**Minimum direct gaps of selected crystals that contain nitrogen**

The minimum direct gaps of 9 crystals that contain nitrogen were determined by G0W0@PBEsol calculations in VASP 6.6.1 and are presented below. Prior to these calculations, all structures had been relaxed using PBE. The mean atomic mass listed in the table is derived from the composition rather than from the calculations.

```json
[
  {"crystal": "SiGeN2O", "structure": "P2_1", "mean atomic mass (u)": 28.9, "minimum direct gap (eV)": 5.7},
  {"crystal": "AlB2N3", "structure": "Imm2", "mean atomic mass (u)": 15.1, "minimum direct gap (eV)": 4.8},
  {"crystal": "ScAlN2", "structure": "C2/m", "mean atomic mass (u)": 25.0, "minimum direct gap (eV)": 3.5},
  {"crystal": "Ca2NCl", "structure": "P-3m1", "mean atomic mass (u)": 32.4, "minimum direct gap (eV)": 3.4},
  {"crystal": "Sc2InN3", "structure": "P-3m1", "mean atomic mass (u)": 41.1, "minimum direct gap (eV)": 3.1},
  {"crystal": "ScGaN2", "structure": "P3m1", "mean atomic mass (u)": 35.7, "minimum direct gap (eV)": 3.0},
  {"crystal": "GaAlN2", "structure": "P-6m2", "mean atomic mass (u)": 31.2, "minimum direct gap (eV)": 2.9},
  {"crystal": "Y2Sc3InN6", "structure": "C2/m", "mean atomic mass (u)": 42.6, "minimum direct gap (eV)": 2.2},
  {"crystal": "AlIn3N4", "structure": "P3m1", "mean atomic mass (u)": 53.4, "minimum direct gap (eV)": 0.6}
]
```

The data indicate an inverse tendency: where the minimum direct gap is larger, the mean atomic mass is mostly lower. One departure from the trend concerns Sc2InN3 and GaAlN2: the minimum direct gap of Sc2InN3 is larger (3.1 eV versus 2.9 eV), yet its mean atomic mass (41.1 u) is higher than that of GaAlN2 (31.2 u). The largest minimum direct gap in the table, 5.7 eV, belongs to SiGeN2O, and the smallest, 0.6 eV, to AlIn3N4.